We calculated the density of states near the Fermi level, mean nearest-neighbour distance and density of 11 crystals of three elements. The method was rev-vdW-DF2, and the program was CP2K 2026.2. The results are in the table. The mean atomic mass was not a result of the calculations. It followed from the formula.

| crystal | mean atomic mass (u) | DOS within 0.2 eV of the Fermi level (states/eV per atom) | mean nearest-neighbour distance (Å) | density (g/cm³) |
|---|---|---|---|---|
| ZrRuP (P-62m) | 74.42 | 0.64 | 2.5530 | 8.033 |
| ReMoS4 (P-6m2) | 68.40 | 0.63 | 2.4148 | 6.347 |
| Ba2IrO4 (I4/mmm) | 75.84 | 0.55 | 2.2328 | 8.024 |
| TaPtSe4 (P2/m) | 115.32 | 0.55 | 2.5760 | 8.344 |
| CuRh2Sn (Heusler) | 97.02 | 0.41 | 2.7023 | 10.605 |
| TaSnS4 (P2/m) | 71.32 | 0.40 | 2.4944 | 5.365 |
| TaNb2C3 (Immm) | 67.13 | 0.33 | 2.2270 | 9.924 |
| Pt2SiSn (Pmn2_1) | 134.24 | 0.31 | 2.5673 | 12.465 |
| LiMgBi (P4/nmm) | 80.08 | 0.24 | 2.9361 | 5.604 |
| Cd2SeS (P4/nmm) | 83.96 | 0.17 | 2.7322 | 6.313 |
| Zr2HfC3 (P-3m1) | 66.16 | 0.15 | 2.3366 | 8.547 |

We saw a tendency in the table. Where the mean atomic mass was higher, the mean nearest-neighbour distance was mostly larger too. Compare Pt2SiSn with LiMgBi. The mean atomic mass of Pt2SiSn was 134.24 u, that of LiMgBi was 80.08 u. The mean nearest-neighbour distance came to 2.5673 Å and 2.9361 Å. So the mean nearest-neighbour distance of Pt2SiSn was smaller, against the tendency. The largest mean nearest-neighbour distance belonged to LiMgBi. It came to 2.9361 Å. The smallest belonged to TaNb2C3, at 2.2270 Å.